**Films with (001) faces, calculated electron affinity, ionisation energy and band gap**

The table below lists electron affinity, ionisation energy and band gap for 7 films with (001) faces, calculated with HSE03 in VASP. All structures had been relaxed with PBE before these calculations.

\begin{tabular}{lrrrrr}
\hline
crystal & crystal structure & film & electron affinity (eV) & ionisation energy (eV) & band gap (eV) \\
\hline
ScN(001) & – & 14 Å, Sc at the surface & 3.2 & 3.95 & 0.8 \\
Ge(001) & diamond & 13.0 Å, H-capped & 3.7 & 4.90 & 1.2 \\
NaMgAs(001) & P4/nmm & 14.4 Å & 1.8 & 3.25 & 1.5 \\
GeO2(001) & P4\_12\_12 & 11.0 Å & 5.7 & 9.16 & 3.4 \\
TiO2(001) & C2/m & 12.7 Å & 4.0 & 7.79 & 3.8 \\
SnF2(001) & P4\_12\_12 & 10.6 Å & 2.1 & 6.21 & 4.1 \\
SiGeO4(001) & P2/c & 9.3 Å & 3.9 & 8.61 & 4.7 \\
\hline
\end{tabular}

The largest electron affinity in the table belongs to GeO2(001) at 5.7 eV, the smallest to NaMgAs(001) at 1.8 eV. Ionisation energy generally follows electron affinity: crystals whose electron affinity is larger mostly have a higher ionisation energy. Compare ScN(001) and SnF2(001): ScN(001) has the larger electron affinity (3.2 eV, 2.1 eV), yet its ionisation energy of 3.95 eV is lower than that of SnF2(001), 6.21 eV. The 3 crystals that contain oxygen have a mean electron affinity of 4.5 eV. The others average 2.7 eV.